## The lattice parameter a and density of states near the Fermi level of crystals of space group Pmc2_1 that contain germanium from calculation

This table covers 9 crystals of space group Pmc2_1 that contain germanium. For each of them it gives the lattice parameter a and density of states near the Fermi level. The values come from PBEsol calculations run in GPAW.

```json
[
  {"crystal": "ScWSiGe", "a (Å)": 4.07, "DOS within 0.2 eV of the Fermi level (states/eV per atom)": 0.637},
  {"crystal": "ZrPtGe2", "a (Å)": 3.17, "DOS within 0.2 eV of the Fermi level (states/eV per atom)": 0.495},
  {"crystal": "ScVSiGe", "a (Å)": 3.69, "DOS within 0.2 eV of the Fermi level (states/eV per atom)": 0.403},
  {"crystal": "Hf2SiGe", "a (Å)": 3.83, "DOS within 0.2 eV of the Fermi level (states/eV per atom)": 0.200},
  {"crystal": "NiIrGe2", "a (Å)": 3.52, "DOS within 0.2 eV of the Fermi level (states/eV per atom)": 0.312},
  {"crystal": "ScNbSiGe", "a (Å)": 3.77, "DOS within 0.2 eV of the Fermi level (states/eV per atom)": 0.256},
  {"crystal": "Ti2SiGe", "a (Å)": 3.68, "DOS within 0.2 eV of the Fermi level (states/eV per atom)": 0.287},
  {"crystal": "CoCuSiGe", "a (Å)": 3.41, "DOS within 0.2 eV of the Fermi level (states/eV per atom)": 0.317},
  {"crystal": "Pt2SiGe", "a (Å)": 3.65, "DOS within 0.2 eV of the Fermi level (states/eV per atom)": 0.232}
]
```

The largest lattice parameter a in the table belongs to ScWSiGe, with 4.07 Å. The smallest belongs to ZrPtGe2, with 3.17 Å. No clear tendency links the density of states near the Fermi level to the lattice parameter a here.